# Table of band gap and volume per atom for crystals that contain lithium

Calculated band gap and volume per atom for 13 crystals that contain lithium. Method PBE, program VASP.

\begin{tabular}{lrr}
\hline
crystal & band gap (eV) & volume per atom (Å³) \\
\hline
NaLiCl2 (R-3m) & 5.449 & 19.97 \\
Li4GeO4 (Cmcm) & 4.144 & 9.87 \\
Li2AgF3 (P-3m1) & 2.047 & 10.43 \\
Li4Zn3CdP4 (P-43m) & 1.229 & 16.66 \\
LiScS2 (P-6m2) & 1.046 & 21.12 \\
LiAu7O4 (C2/m) & 0.376 & 17.40 \\
LiAgSe (half-Heusler) & 0.226 & 20.47 \\
Li4Au2GePb (R3m) & 0.000 & 17.07 \\
Li2BiSbTe4 (Pmma) & 0.000 & 29.63 \\
LiLaGeP2 (Pmmm) & 0.000 & 19.60 \\
LiCu3O8 (Amm2) & 0.000 & 11.55 \\
LiVO2 (I4\_1/amd) & 0.000 & 8.81 \\
LiCu (CsCl type) & 0.000 & 12.85 \\
\hline
\end{tabular}

The largest volume per atom belongs to Li2BiSbTe4 (29.63 Å³) and the smallest to LiVO2 (8.81 Å³). Checked volume per atom against band gap: no clear connection in these data. Similar volume per atom, different band gap: NaLiCl2 (19.97 Å³, 5.449 eV) and LiLaGeP2 (19.60 Å³, 0.000 eV). Mean volume per atom: 11.91 Å³ for the 4 crystals that contain oxygen, 18.64 Å³ for the others. PBE usually gives volumes slightly larger than measured, and so densities slightly too low.